For this table we took 8 crystals of three elements and ran LDA calculations in SIESTA to get their volume per atom and density. We did not compute the mean atomic mass. We just read it off the chemical formula.

| crystal | mean atomic mass (u) | volume per atom (Å³) | density (g/cm³) |
|---|---|---|---|
| Ni4SiGe3 (Pm) | 60.1 | 12.5 | 7.97 |
| NbMoSe4 (P-6m2) | 84.1 | 20.3 | 6.88 |
| PdRuGe2 (P2_1) | 88.2 | 14.3 | 10.27 |
| LiCu2F4 (spinel) | 30.0 | 10.8 | 4.60 |
| Si2GeSn (P3m1) | 61.9 | 23.9 | 4.29 |
| Sn4Te3Se (R-3m) | 117.1 | 29.7 | 6.56 |
| ZrTiO4 (Cm) | 33.8 | 13.0 | 4.32 |
| Mo2Te3Se (Pm) | 108.9 | 23.2 | 7.80 |

For volume per atom, the range ran from 10.8 Å³ for LiCu2F4 up to 29.7 Å³ for Sn4Te3Se. Crystals whose mean atomic mass was higher usually had a volume per atom that was larger as well, with some exceptions. One exception was PdRuGe2 against Si2GeSn. PdRuGe2 had the higher mean atomic mass (88.2 u against 61.9 u), yet its volume per atom was smaller, 14.3 Å³ against 23.9 Å³.